The following values are calculated, not measured: band gaps for 15 crystals that contain oxygen, obtained with LDA in VASP 6.6.1. Before these calculations, the structures were relaxed with a different method, r2SCAN. The mean atomic mass requires no calculation beyond the formula itself.

```
crystal       structure  mean atomic mass (u)  band gap (eV)
Sr4MnCuO6          C2/m                 47.08           0.00
V2MnRuO6             R3                 35.39           0.00
ZrNbPb2O6        P4/mmm                 69.45           0.00
ZrVO4                Pc                 34.36           0.00
Nb3WO8             C2/m                 49.21           0.00
Hf2NbWO8             Cm                 63.48           0.00
TaNbBi2O10           Pm                 60.84           0.00
La2Ag2Si3O10     I4/mmm                 43.40           0.88
Ca2SO              Pmma                 32.05           0.89
TaNbV2O10            Pm                 38.27           1.64
HfSi3O8            P2/m                 32.56           1.66
HfSnO4           I4_1md                 60.20           2.23
NbSbO4             Pnna                 46.44           2.37
TaInO4             P2/c                 59.96           3.55
Ba2ZrSnO6         Fm-3m                 58.06           4.04
```

Sr4MnCuO6 and NbSbO4 have nearly the same mean atomic mass (47.08 u and 46.44 u), but clearly different band gaps (0.00 eV and 2.37 eV). Within this table, knowing the mean atomic mass of a crystal tells one little about its band gap.